**Volume per atom, density of states near the Fermi level and density of crystals that contain tellurium**

Listed below are 11 crystals that contain tellurium with their volume per atom, density of states near the Fermi level and density, as obtained from rev-vdW-DF2 calculations in VASP.

| crystal | volume per atom (Å³) | DOS within 0.2 eV of the Fermi level (states/eV per atom) | density (g/cm³) |
|---|---|---|---|
| Sn2Te3Se (P3m1) | 30.591 | 0.57 | 6.33 |
| HfTeS (P2_1/m) | 27.089 | 0.13 | 6.91 |
| MoSnTe4 (P-3m1) | 28.262 | 0.80 | 7.10 |
| ZrHf2Te2Se4 (P3m1) | 26.452 | 0.22 | 7.11 |
| TiPtTeSe3 (Pm) | 22.492 | 0.21 | 7.47 |
| HfNbTe4 (P-6m2) | 28.540 | 0.70 | 7.58 |
| TaSnTe4 (P-6m2) | 29.212 | 0.85 | 7.67 |
| FeTe2 (Pnnm) | 21.083 | 0.13 | 8.17 |
| NbPtTe4 (P2/m) | 26.879 | 0.68 | 8.22 |
| Pt2TeSe3 (P3m1) | 22.044 | 0.55 | 9.47 |
| Pt3Te4 (R-3m) | 23.890 | 0.33 | 10.88 |

In general, a larger volume per atom goes with a higher density of states near the Fermi level in this table, although the relation does not hold for every pair. Against this tendency, the density of states near the Fermi level of HfTeS (0.13 states/eV per atom) is lower than that of Pt2TeSe3 (0.55 states/eV per atom), even though the volume per atom of HfTeS (27.089 Å³) is larger than that of Pt2TeSe3 (22.044 Å³). The volume per atom of HfTeS is 27.089 Å³ and that of NbPtTe4 is 26.879 Å³, so the two are close in this respect. Their density of states near the Fermi level, however, is 0.13 states/eV per atom and 0.68 states/eV per atom respectively.